Below are the band gap, work function and surface energy for 10 films with (11-20) faces. I computed every value with PBEsol in the unnamed plane-wave code.

```
crystal,crystal structure,film,band gap (eV),work function (eV),surface energy (J/m²)
TiAs(11-20),P6_3/mmc,3.6 Å,0.00,4.9,1.2
ScCu2N2Cl(11-20),P-6m2,9.5 Å,0.00,4.7,0.6
Al3Cu4(11-20),R-3m,4.0 Å,0.00,4.5,1.4
CrTe(11-20),NiAs type,8.1 Å,0.00,4.3,0.7
NbMoN2(11-20),P-6m2,8.7 Å,0.00,4.2,2.5
ThCd2(11-20),P6/mmm,10.0 Å,0.00,4.0,1.1
HfVN2(11-20),P-6m2,8.8 Å,0.00,3.9,2.3
Li4MgHg2Ge(11-20),R3m,9.1 Å,0.00,3.7,0.7
HfNbCN(11-20),R3m,7.9 Å,0.00,3.5,3.2
LaLu(11-20),WC type,7.1 Å,0.00,2.9,0.9
```

In these crystals the work function and the surface energy look unrelated. Of all rows, HfNbCN(11-20) shows the highest surface energy, at 3.2 J/m². The lowest surface energy belongs to ScCu2N2Cl(11-20), at 0.6 J/m². Averaged over the 4 crystals that contain nitrogen, the surface energy is 2.1 J/m². For the rest it is 1.0 J/m².